The table lists formation energy, lattice parameter a and density for 10 crystals of space group Pmm2 that contain selenium, calculated with r2SCAN+rVV10 in VASP. The mean atomic mass follows directly from each formula and is not an output of the calculations.

| crystal | formation energy (eV/atom) | a (Å) | density (g/cm³) | mean atomic mass (u) |
|---|---|---|---|---|
| NbW3Se8 | -0.70 | 3.35 | 8.4 | 106.35 |
| Cr2SeI2O | -0.97 | 3.57 | 5.1 | 75.46 |
| W2Se3S | -0.69 | 3.26 | 8.8 | 106.11 |
| HfNbW2Se8 | -0.83 | 3.42 | 8.0 | 105.90 |
| ReMo3Se8 | -0.60 | 3.29 | 7.4 | 92.15 |
| ReW2MoSe8 | -0.53 | 3.29 | 8.6 | 106.80 |
| TaW2MoSe8 | -0.71 | 3.35 | 8.4 | 106.36 |
| TiNbW2Se8 | -0.81 | 3.38 | 7.3 | 95.02 |
| NbW2MoSe8 | -0.73 | 3.35 | 7.8 | 99.03 |
| WMo3Se8 | -0.72 | 3.31 | 7.4 | 91.95 |

Sorting by formation energy roughly reverses the order by lattice parameter a, with smaller lattice parameters a mostly among crystals of higher formation energy. The tendency fails for NbW3Se8 compared with WMo3Se8. Its formation energy is higher (-0.70 eV/atom against -0.72 eV/atom), but its lattice parameter a is larger (3.35 Å against 3.31 Å). The 5 crystals that contain molybdenum have a mean lattice parameter a of 3.32 Å, the others one of 3.40 Å. The lattice parameter a is largest for Cr2SeI2O (3.57 Å) and smallest for W2Se3S (3.26 Å).